**Computed ionisation energy, surface energy and electron affinity for a set of films with (010) faces that contain carbon**

The table lists the calculated ionisation energy, surface energy and electron affinity of 14 films with (010) faces that contain carbon. All values were obtained with PBEsol in Quantum ESPRESSO.

```json
[
  {"crystal": "Al4CO4(010)", "crystal structure": "Cmc2_1", "film": "8.6 Å", "ionisation energy (eV)": 5.564, "surface energy (J/m²)": 2.5, "electron affinity (eV)": 4.988},
  {"crystal": "Si2GeSnC2(010)", "crystal structure": "Cm", "film": "6.9 Å", "ionisation energy (eV)": 4.814, "surface energy (J/m²)": 1.3, "electron affinity (eV)": 4.576},
  {"crystal": "Si3Ge3SnC(010)", "crystal structure": "Cm", "film": "7.7 Å", "ionisation energy (eV)": 4.752, "surface energy (J/m²)": 1.2, "electron affinity (eV)": 4.732},
  {"crystal": "Si4GeC(010)", "crystal structure": "Imm2", "film": "3.6 Å", "ionisation energy (eV)": 4.403, "surface energy (J/m²)": 1.0, "electron affinity (eV)": 4.227},
  {"crystal": "Mg3NiC4(010)", "crystal structure": "Immm", "film": "4.3 Å", "ionisation energy (eV)": 4.014, "surface energy (J/m²)": 0.9, "electron affinity (eV)": 3.350},
  {"crystal": "Si3Ge4C(010)", "crystal structure": "Cm", "film": "9.4 Å", "ionisation energy (eV)": 4.825, "surface energy (J/m²)": 0.9, "electron affinity (eV)": 4.631},
  {"crystal": "LaCO(010)", "crystal structure": "C2/m", "film": "7.9 Å", "ionisation energy (eV)": 4.540, "surface energy (J/m²)": 0.9, "electron affinity (eV)": 1.829},
  {"crystal": "CaC2(010)", "crystal structure": "C2/c", "film": "4.1 Å", "ionisation energy (eV)": 5.864, "surface energy (J/m²)": 0.8, "electron affinity (eV)": 2.568},
  {"crystal": "Si2GeC(010)", "crystal structure": "Cm", "film": "6.9 Å", "ionisation energy (eV)": 4.468, "surface energy (J/m²)": 0.8, "electron affinity (eV)": 4.408},
  {"crystal": "KLaC2O6(010)", "crystal structure": "C2/m", "film": "7.6 Å", "ionisation energy (eV)": 6.592, "surface energy (J/m²)": 0.7, "electron affinity (eV)": 2.974},
  {"crystal": "CaMgC2N4(010)", "crystal structure": "C2/m", "film": "8.6 Å", "ionisation energy (eV)": 4.683, "surface energy (J/m²)": 0.6, "electron affinity (eV)": 1.620},
  {"crystal": "MgCd2C3N6(010)", "crystal structure": "C2/m", "film": "5.2 Å", "ionisation energy (eV)": 5.086, "surface energy (J/m²)": 0.5, "electron affinity (eV)": 2.812},
  {"crystal": "LiHC2O2(010)", "crystal structure": "P-1", "film": "14.1 Å", "ionisation energy (eV)": 6.277, "surface energy (J/m²)": 0.3, "electron affinity (eV)": 3.314},
  {"crystal": "KCSN(010)", "crystal structure": "Pbcm", "film": "13.1 Å", "ionisation energy (eV)": 5.963, "surface energy (J/m²)": 0.2, "electron affinity (eV)": 1.906}
]
```

Al4CO4(010) shows the highest surface energy in the table, 2.5 J/m². The lowest surface energy, 0.2 J/m², belongs to KCSN(010). The electron affinity and the surface energy tend to rise together: where the electron affinity is larger, the surface energy is mostly higher as well. The tendency does not hold for LiHC2O2(010) compared with LaCO(010). Although the electron affinity of LiHC2O2(010) is larger, at 3.314 eV against 1.829 eV, its surface energy of 0.3 J/m² is lower than the 0.9 J/m² of LaCO(010).